**Table of density of states near the Fermi level, mean nearest-neighbour distance and band gap for crystals with the cubic perovskite structure**

Calculations with PBEsol, carried out in ABINIT, yielded the density of states near the Fermi level, mean nearest-neighbour distance and band gap of the 7 crystals with the cubic perovskite structure shown in the table.

| crystal | DOS within 0.2 eV of the Fermi level (states/eV per atom) | mean nearest-neighbour distance (Å) | band gap (eV) |
|---|---|---|---|
| CeGaO3 | 1.802 | 2.09 | 0.0 |
| SrRuO3 | 0.542 | 2.12 | 0.0 |
| BaMoO3 | 0.370 | 2.17 | 0.0 |
| CsNbSe3 | 0.456 | 2.76 | 0.0 |
| CaMoO3 | 0.347 | 2.12 | 0.0 |
| SrMoO3 | 0.352 | 2.14 | 0.0 |
| CsNbS3 | 0.397 | 2.64 | 0.0 |

With 2.76 Å, the mean nearest-neighbour distance of CsNbSe3 is the largest in the table. That of CeGaO3, 2.09 Å, is the smallest. The density of states near the Fermi level shows no clear dependence on the mean nearest-neighbour distance among these crystals. A steady rise of the mean nearest-neighbour distance is found along the series CaMoO3 2.12 Å, SrMoO3 2.14 Å, BaMoO3 2.17 Å, where only one element changes down a group.